Computed lattice parameter a and band gap for crystals with the wurtzite structure

The following table holds 10 crystals with the wurtzite structure together with their lattice parameter a and band gap, all calculated by me with AM05 in VASP.

| crystal | a (Å) | band gap (eV) |
|---|---|---|
| InAs | 4.3072 | 0.00 |
| GeSn | 4.3329 | 0.00 |
| PtSi | 3.5451 | 0.00 |
| CdO | 3.6395 | 0.00 |
| CdSe | 4.3241 | 0.61 |
| CdTe | 4.6057 | 0.72 |
| ZnO | 3.2437 | 0.80 |
| AlSb | 4.3580 | 0.98 |
| CdS | 4.1431 | 1.19 |
| MgO | 3.3014 | 3.49 |

I find the largest lattice parameter a for CdTe (4.6057 Å) and the smallest for ZnO (3.2437 Å). Knowing the band gap of a crystal in this table tells me little about its lattice parameter a. When I follow one element down its group, the lattice parameter a increases without exception: CdO 3.6395 Å, CdS 4.1431 Å, CdSe 4.3241 Å, CdTe 4.6057 Å.